### The formation energy, band gap, effective electron mass and effective hole mass of crystals that contain sulfur

Here are 11 crystals that contain sulfur, each with its formation energy, band gap, effective electron mass and effective hole mass as calculated by PBE. The calculations were run in GPAW. Band gaps calculated with PBE are usually smaller than measured ones. One limitation applies throughout: calculations like these do not establish that each crystal can be made, and some are purely hypothetical.

```
crystal,structure,formation energy (eV/atom),band gap (eV),electron mass (mₑ),hole mass (mₑ)
Cu2BiSbS4,P2_1/m,-0.27,0.5,0.486,1.285
Na4SnS4,P-42_1c,-0.98,2.1,0.324,1.066
Sc2SO2,I4/mmm,-2.89,1.7,4.668,0.637
Al4SiGeS10,Pmn2_1,-0.73,1.9,0.396,1.890
Li4InAg3S4,P-43m,-0.61,1.0,0.741,1.214
Sc2AlGaS6,R3,-1.30,1.1,0.714,0.673
GaAgSeS,C2,-0.48,0.5,0.084,0.230
ZnPbS2,R3m,-0.53,0.9,0.526,0.648
ZnCd5Se5S,Pm,-0.63,0.5,0.063,0.169
Cd8TeSe3S4,P3m1,-0.60,0.5,0.078,0.214
Na2LiGa3Se3S3,P31c,-0.78,1.0,0.433,0.471
```

No crystal here exceeds Cu2BiSbS4 in formation energy, which reaches −0.27 eV/atom, and none falls below Sc2SO2, at −2.89 eV/atom. On the whole, the band gap and the formation energy move in opposite directions: where the band gap is larger, the formation energy is usually lower. Compare ZnPbS2 and ZnCd5Se5S: the band gap is larger for ZnPbS2 (0.9 eV, against 0.5 eV), while the formation energy is higher (−0.53 eV/atom, against −0.63 eV/atom). Likewise, when Na4SnS4 is compared with Sc2SO2, the band gap is larger for Na4SnS4 (2.1 eV, against 1.7 eV for Sc2SO2), but the formation energy of Na4SnS4 is higher than that of Sc2SO2, with −0.98 eV/atom against −2.89 eV/atom.